Computed formation energy, elastic constant C44, elastic constant C33 and Debye temperature for a set of crystals of space group R-3m

Below are 12 crystals of space group R-3m. For each one, MACE 0.3.16 calculations at the MACE-MPA-0 level give the formation energy, elastic constant C44, elastic constant C33 and Debye temperature shown.

| crystal | formation energy (eV/atom) | C44 (GPa) | C33 (GPa) | elastic Debye temperature (K) |
|---|---|---|---|---|
| Sc2AlGa2N5 | -1.01 | 99 | 458 | 705 |
| Co3Ge2Se2 | -0.06 | 68 | 129 | 346 |
| Mg2Mn3AlSe8 | -0.73 | 15 | 98 | 227 |
| Al3Co | -0.17 | 42 | 216 | 441 |
| MnW3 | 0.08 | 127 | 490 | 368 |
| LiPO2 | -1.13 | 20 | 172 | 437 |
| CrMoN2 | -0.29 | 121 | 266 | 534 |
| FeCoSi4 | -0.39 | 42 | 269 | 416 |
| Sn5Te2Se3 | -0.38 | 34 | 55 | 197 |
| Ni3PtSi8 | -0.35 | 36 | 221 | 345 |
| HgPb2B2O6 | -1.66 | 6 | 106 | 152 |
| GaIn4N5 | 0.22 | 88 | 331 | 474 |

Sort the table by formation energy, and the elastic constant C44 mostly increases along with it. The tendency breaks for Ni3PtSi8 and Sc2AlGa2N5. With -0.35 eV/atom against -1.01 eV/atom, the formation energy of Ni3PtSi8 is higher, yet its elastic constant C44 (36 GPa) is lower than that of Sc2AlGa2N5 (99 GPa).